### Crystals that contain tantalum: densities of states near the Fermi level

Here are the densities of states near the Fermi level of 8 crystals that contain tantalum, as obtained from LAK calculations with VASP 6.6.1. All geometries come from an earlier relaxation with PBE. The mean atomic mass is given by the composition, so it does not come out of the calculations.

```
crystal    structure  DOS within 0.2 eV of the Fermi level (states/eV per atom)  mean atomic mass (u)
TaSnPb2O6     P4/mmm                                                        0.3                    81
TaNb2N3        P-3m1                                                        0.4                    68
Ta3WSi4         Pmm2                                                        0.4                   105
Ta2NbN3          P-6                                                        0.1                    83
Ta2NbN3        P-6m2                                                        0.0                    83
TaGeSnC         Pmm2                                                        0.5                    96
TaN        NiAs type                                                        0.2                    97
TaNb2WC4         R3m                                                        0.3                    75
```

For this set, knowing the mean atomic mass tells you little about the density of states near the Fermi level. TaGeSnC and TaN have nearly the same mean atomic mass (96 u and 97 u), but clearly different densities of states near the Fermi level: 0.5 states/eV per atom and 0.2 states/eV per atom.